**The substitution energy and distance to the site's neighbours of silver-doped crystals**

In this example, VASP and PBEsol were used to calculate the substitution energy and distance to the site's neighbours for 10 silver-doped crystals, and the results are collected in the table below.

| crystal | crystal structure | defect | substitution energy (eV) | mean distance to neighbours (Å) |
|---|---|---|---|---|
| Li7Mg | P-6m2 | Ag-doped, cell of 48 atoms | -0.3 | 2.91 |
| MgGeAs2 | I-42d | Ag-doped, cell of 40 atoms | 1.7 | 2.55 |
| Li2InNi | F-43m | Ag-doped, cell of 32 atoms | 0.0 | 2.65 |
| Cu2HgBr4 | I-42m | Ag-doped, cell of 35 atoms | 0.1 | 2.63 |
| LiRh2As | Heusler | Ag-doped, cell of 32 atoms | 1.9 | 2.58 |
| Mg2ZnO3 | P-3m1 | Ag-doped, cell of 24 atoms | 3.7 | 2.25 |
| Mg3ZnO4 | Pm-3m | Ag-doped, cell of 32 atoms | 3.5 | 2.25 |
| GaCuSe2 | I-42d | Ag-doped, cell of 32 atoms | 0.3 | 2.55 |
| CaCdAu2 | Heusler | Ag-doped, cell of 32 atoms | 0.5 | 3.00 |
| FeAl2O4 | spinel | Ag-doped, cell of 28 atoms | 1.1 | 2.12 |

Looking down the column, Ag-doped Mg2ZnO3 has the highest substitution energy in the table (3.7 eV), while Ag-doped Li7Mg has the lowest (-0.3 eV). As a general pattern, the distance to the site's neighbours tends to be smaller where the substitution energy is higher. Some crystals may not follow it.

Exceptions do occur, such as Ag-doped LiRh2As compared with Ag-doped FeAl2O4. With 1.9 eV against 1.1 eV, Ag-doped LiRh2As has the higher substitution energy, but its distance to the site's neighbours (2.58 Å) is larger than that of Ag-doped FeAl2O4 (2.12 Å). If we average separately, the 3 crystals that contain oxygen reach a mean substitution energy of 2.8 eV, and the rest reach 0.6 eV. A note on the defects: they are neutral, and their energies are for atoms exchanged with the pure elements.